**Sulfur-doped crystals compared by substitution energy and maximum gap near the Fermi level**

The following 10 sulfur-doped crystals were calculated with PBEsol, using Quantum ESPRESSO 7.5. For each crystal the table shows the substitution energy and maximum gap near the Fermi level.

| crystal | crystal structure | defect | substitution energy (eV) | max. gap near the Fermi level (eV) |
|---|---|---|---|---|
| MgCd5Te3Se3 | P3m1 | S-doped, cell of 36 atoms | -0.714 | 0.23 |
| Ca6As2Br3Cl3 | P-4m2 | S-doped, cell of 28 atoms | 2.092 | 1.57 |
| GaN | wurtzite | S-doped, cell of 36 atoms | 2.337 | 1.66 |
| Rb2ICl | P4/mmm | S-doped, cell of 32 atoms | 3.151 | 2.97 |
| CdCl2 | – | S-doped, sheet, cell of 36 atoms | 2.686 | 3.03 |
| CsRbCl2 | P4/mmm | S-doped, cell of 32 atoms | 3.390 | 3.61 |
| K2NaCl3 | P-3m1 | S-doped, cell of 24 atoms | 3.573 | 3.77 |
| YClO | P4/nmm | S-doped, −1.5% biaxial strain in the (001) plane, cell of 24 atoms | 2.885 | 3.78 |
| RbK2Cl3 | I4/mmm | S-doped, cell of 30 atoms | 3.582 | 3.80 |
| KCl | rock salt | S-doped, cell of 32 atoms | 3.633 | 3.99 |

Crystals with a higher substitution energy mostly have a larger maximum gap near the Fermi level as well, though this is a tendency and not a strict rule. Compare S-doped CsRbCl2 with S-doped YClO. Although S-doped CsRbCl2 has the higher substitution energy (3.390 eV versus 2.885 eV), its maximum gap near the Fermi level of 3.61 eV is smaller than the 3.78 eV of S-doped YClO. Averaged over the 3 crystals that contain potassium, the maximum gap near the Fermi level is 3.85 eV. For the remaining crystals the mean is 2.41 eV. The maximum gap near the Fermi level is largest for S-doped KCl (3.99 eV) and smallest for S-doped MgCd5Te3Se3 (0.23 eV).

We treat only neutral defects, and the defect energies assume that atoms are exchanged with the pure elements.